## Crystals that contain sodium and their calculated band gap, bulk modulus and shear modulus

The table lists the band gap, bulk modulus and shear modulus of 6 crystals that contain sodium, as calculated with WC in SIESTA.

```
crystal   structure  band gap (eV)  bulk modulus (GPa)  shear modulus (GPa)
NaH       rock salt          3.677               23.95                   21
NaYS2          R-3m          2.113               47.99                   32
Na2YTe2F       Cmmm          0.812               38.46                   20
Na4HgSb2       R-3m          0.706               19.12                    9
Na2HgSI      P4/mmm          0.000               23.10                    9
NaGe2     CdI2 type          0.000               32.14                   16
```

Where the band gap is larger, the shear modulus is, as a rule, higher too. An exception is formed by Na4HgSb2 and NaGe2: the band gap of Na4HgSb2 (0.706 eV) is larger than that of NaGe2 (0.000 eV), yet its shear modulus (9 GPa) is lower than that of NaGe2 (16 GPa). Band gaps calculated with WC are usually smaller than measured ones.